The table listed the distance to the site's neighbours and change in volume per atom of 11 point defects in crystals that contain silicon, calculated with PBEsol in VASP 6.6.1.

```
crystal	crystal structure	defect	mean distance to neighbours (Å)	change in volume (%)
MgSiN2	P3m1	Sb-doped, cell of 36 atoms	1.9258	3.8
Si5SnC6	Cm	Al-doped, cell of 24 atoms	1.9933	1.2
Si3C	Pmn2_1	B-doped, cell of 32 atoms	2.0017	0.8
Si2GeN4	P2_1/m	In-doped, cell of 28 atoms	2.0211	3.6
BaSi2	Pnma	P-doped, cell of 24 atoms	2.3381	-0.8
ZnCu2SiTe4	I-42m	As-doped, cell of 32 atoms	2.3668	-1.5
Si7Ge3Sn2	P3m1	Ga-doped, cell of 36 atoms	2.4699	0.2
Ru4SiGe3	R3	Ga-doped, cell of 32 atoms	2.5097	0.4
CoNiSi2	Pmn2_1	12.5% Zn	2.5156	1.4
Si2GeC	I-42d	Sb-doped, cell of 32 atoms	2.5265	1.2
CoRuSi2	P4/mmm	As-doped, cell of 32 atoms	2.6955	1.1
```

The change in volume per atom of a crystal here gave no useful indication of its distance to the site's neighbours. Of the crystals listed, As-doped CoRuSi2 had the largest distance to the site's neighbours, 2.6955 Å, and Sb-doped MgSiN2 had the smallest distance to the site's neighbours, 1.9258 Å.